Results for films with (110) faces: band gap and electron affinity

Calculated with PBE+D3(BJ) in VASP 6.6.1, the band gap and electron affinity of 6 films with (110) faces are collected in the table below.

```
crystal    crystal structure    film  band gap (eV)  electron affinity (eV)
GaAs(110)        zinc blende   8.0 Å           0.98                     3.9
AlN(110)           rock salt   8.6 Å           1.01                     3.5
LiCl(110)          rock salt  10.7 Å           5.15                     1.6
AlSb(110)        zinc blende  19.5 Å           0.61                     4.2
ZnS(110)         zinc blende   7.6 Å           2.48                     3.6
ZnTe(110)        zinc blende  10.9 Å           1.71                     3.4
```

Band gap and electron affinity tend to move in opposite directions here: a larger electron affinity mostly comes with a smaller band gap. ZnS(110) and AlN(110) go against this tendency. The electron affinity of ZnS(110) is larger (3.6 eV against 3.5 eV), but its band gap is larger (2.48 eV against 1.01 eV).